**Table of band gap on the k-point mesh, formation energy and maximum atomic spin moment for crystals of space group Ama2 that contain oxygen**

For 7 crystals of space group Ama2 that contain oxygen, band gap on the k-point mesh, formation energy and maximum atomic spin moment as calculated with PBE+U using VASP. Zero stands for any gap under 0.1 eV.

```
crystal     gap on the k-point mesh (eV)  formation energy (eV/atom)  max. spin moment of an atom (μB)
Mn2PbO4                              0.0                      −1.658                               3.9
KMnAgO2                              0.3                      −1.262                               4.5
CrNi2BiO6                            1.0                      −1.505                               1.8
Fe2PbSb3O8                           1.2                      −1.686                               4.3
RbV4O9                               1.4                      −2.435                               1.8
V3CrO4F4                             1.6                      −2.800                               3.0
V3Fe2PbO8                            1.7                      −1.923                               3.7
```

Mostly, a crystal with a larger band gap on the k-point mesh has a lower formation energy. An exception is KMnAgO2: its band gap on the k-point mesh is larger than that of Mn2PbO4 (0.3 eV against 0.0 eV), yet its formation energy is higher (−1.262 eV/atom against −1.658 eV/atom).